Computed values of formation energy and minimum direct gap for crystals of three elements

Listed here are 6 crystals of three elements together with their formation energy and minimum direct gap, each value having been calculated at the r2SCAN level in GPAW 26.7.0.

\begin{tabular}{lrrr}
\hline
crystal & structure & formation energy (eV/atom) & minimum direct gap (eV) \\
\hline
Si2SnO6 & C222 & -2.4089 & 4.03 \\
SiGeO4 & C2 & -2.3177 & 5.12 \\
Mg4Cl5F3 & P-43m & -2.3073 & 4.30 \\
Rb5NaSe3 & P-62m & -1.1126 & 1.52 \\
RbAuI3 & C2/m & -0.9323 & 0.92 \\
ZnGa2S4 & I-42m & -0.9035 & 2.45 \\
\hline
\end{tabular}

At the upper end of the range of formation energies stands ZnGa2S4 with -0.9035 eV/atom, and at the lower end Si2SnO6 with -2.4089 eV/atom. As a rule, those crystals whose formation energy is higher have a minimum direct gap that is smaller. Not every crystal fits. SiGeO4 has a higher formation energy than Si2SnO6 (-2.3177 eV/atom against -2.4089 eV/atom), but a larger minimum direct gap (5.12 eV against 4.03 eV).